In the table below, 11 crystals of space group F-43m are listed together with their elastic constant C44 and minimum optical phonon frequency, which were calculated with MACE-MPA-0 using MACE.

<table>
<tr><th>crystal</th><th>C44 (GPa)</th><th>min. optical phonon at Γ (cm⁻¹)</th></tr>
<tr><td>LiCdPtSn</td><td>42.32</td><td>95</td></tr>
<tr><td>Ag2PdSn</td><td>40.49</td><td>92</td></tr>
<tr><td>MgTi4ZnS8</td><td>35.30</td><td>45</td></tr>
<tr><td>ZnCr4FeS8</td><td>39.61</td><td>101</td></tr>
<tr><td>CaYMg4</td><td>26.01</td><td>102</td></tr>
<tr><td>InNiCu2</td><td>73.62</td><td>132</td></tr>
<tr><td>ZnCoRuGe</td><td>71.32</td><td>171</td></tr>
<tr><td>TaNiWMo</td><td>78.04</td><td>108</td></tr>
<tr><td>Al4FeHgS8</td><td>50.24</td><td>68</td></tr>
<tr><td>NiCu2Sn</td><td>69.04</td><td>128</td></tr>
<tr><td>ZnAl5O8</td><td>137.76</td><td>198</td></tr>
</table>

In this set, the minimum optical phonon frequency is highest for ZnAl5O8 and lowest for MgTi4ZnS8, with values of 198 cm⁻¹ and 45 cm⁻¹. A higher minimum optical phonon frequency tends to go with a higher elastic constant C44 in this table. This does not hold for CaYMg4 and Al4FeHgS8. The minimum optical phonon frequency of CaYMg4 is higher (102 cm⁻¹ against 68 cm⁻¹), but its elastic constant C44 is lower (26.01 GPa against 50.24 GPa). A further exception is given by ZnCoRuGe and TaNiWMo. The higher minimum optical phonon frequency is found for ZnCoRuGe (171 cm⁻¹ against 108 cm⁻¹), yet its elastic constant C44 (71.32 GPa) is lower than that of TaNiWMo (78.04 GPa). The mean minimum optical phonon frequency is 71 cm⁻¹ among the 3 crystals that contain sulfur and 128 cm⁻¹ among those that do not.